The shear modulus, lattice parameter a and Debye temperature of crystals of space group P-42m

The following table summarises the shear modulus, lattice parameter a and Debye temperature obtained so far for 11 crystals of space group P-42m. Every value comes from a calculation with PBE, run in VASP 6.6.1.

```
crystal     shear modulus (GPa)  a (Å)  elastic Debye temperature (K)
Si6GeSn                      53   5.64                            464
AlGaIn2As4                   30   5.95                            275
Zn4TeSe2O                    26   5.56                            261
B4SbAs2P                    116   4.87                            650
Ga4SbAsP2                    41   5.74                            338
AlGaIn2P4                    39   5.71                            361
Zr2HfSnO8                    44   5.16                            367
YAl2InN4                     57   4.72                            481
Ga4SbAs2P                    38   5.82                            315
AlGaIn2N4                    75   4.74                            497
Zn2CdHgSe4                   20   5.95                            204
```

Of all the entries, B4SbAs2P shows the highest Debye temperature, namely 650 K, and Zn2CdHgSe4 the lowest, namely 204 K. There is a general tendency for the Debye temperature to be higher where the shear modulus is higher, even if not every crystal follows it. This tendency does not hold everywhere. Ga4SbAsP2 has a higher shear modulus than AlGaIn2P4 (41 GPa against 39 GPa), yet its Debye temperature of 338 K is lower than the 361 K of AlGaIn2P4. The values AlGaIn2N4 497 K, AlGaIn2P4 361 K, AlGaIn2As4 275 K show the Debye temperature falling with every step down the group of the one element that changes.